Electron affinity, ionisation energy and band gap of single layers that contain sulfur

The electron affinity, ionisation energy and band gap of 11 single layers that contain sulfur were calculated with HSE06@PBE. The program was GPAW. The results are in the table. Before these calculations, the structures had been relaxed with PBEsol.

\begin{tabular}{lrrr}
\hline
crystal & electron affinity (eV) & ionisation energy (eV) & band gap (eV) \\
\hline
SrBiS2F & 4.2 & 5.3 & 1.15 \\
ZnAl2S4 & 3.2 & 5.8 & 2.63 \\
WMo3S8 & 3.7 & 6.0 & 2.31 \\
AlHS2 & 3.1 & 6.0 & 2.90 \\
Bi4Sb2S9 & 5.0 & 6.3 & 1.25 \\
Zr2Hf2Se3S5 & 4.8 & 6.4 & 1.56 \\
GeSnSe2S2 & 5.4 & 6.4 & 1.04 \\
GaBiS3 & 4.0 & 6.4 & 2.50 \\
NbHgSeS2 & 4.2 & 6.5 & 2.25 \\
TaHgSeS2 & 4.2 & 6.6 & 2.42 \\
Zr2Se3S & 5.2 & 6.8 & 1.64 \\
\hline
\end{tabular}

The electron affinity ranges from 3.1 eV for AlHS2 to 5.4 eV for GeSnSe2S2. The band gap and the electron affinity mostly move in opposite ways. A crystal with a larger band gap usually has a smaller electron affinity. The trend has exceptions. One is Zr2Se3S. Its band gap is 1.64 eV, above the 1.15 eV of SrBiS2F. But its electron affinity, 5.2 eV, is larger than the 4.2 eV of SrBiS2F. The mean electron affinity is 4.8 eV for the 5 crystals that contain selenium. For the others it is 3.9 eV.